**Table of minimum direct gaps, crystals that contain hafnium**

The table holds calculated minimum direct gaps of 8 crystals that contain hafnium. Method: LDA. Program: GPAW 26.7.0. Before these calculations, the structures had been relaxed with PBE. The mean atomic mass is not a calculated result. It follows from the formula.

```
crystal    structure  minimum direct gap (eV)  mean atomic mass (u)
Mg2HfTiO6       P4mm                    3.091                    37
Sr2HfTiO6       P4mm                    2.536                    50
HfTi2GeO8       P2/m                    1.562                    40
HfSi3O8          P-4                    4.955                    33
HfSn3F10        Pmmm                    2.331                    52
HfTiGe2O6     P4/mmm                    1.601                    47
HfGeSn2O8       P2/m                    1.111                    51
HfSn3O8         Cmmm                    1.506                    55
```

- HfSi3O8 has the largest minimum direct gap in the table, 4.955 eV. The smallest minimum direct gap belongs to HfGeSn2O8, with 1.111 eV.
- A larger minimum direct gap mostly goes with a lower mean atomic mass.
- Compare Sr2HfTiO6 and HfTi2GeO8. For Sr2HfTiO6, the minimum direct gap is 2.536 eV, for HfTi2GeO8 it is 1.562 eV. So the minimum direct gap of Sr2HfTiO6 is larger. But the mean atomic mass of Sr2HfTiO6, 50 u, is higher than that of HfTi2GeO8, 40 u.
- Of the crystals in the table, 3 contain germanium. Mean minimum direct gap of this group: 1.425 eV. Mean minimum direct gap of the others: 2.884 eV.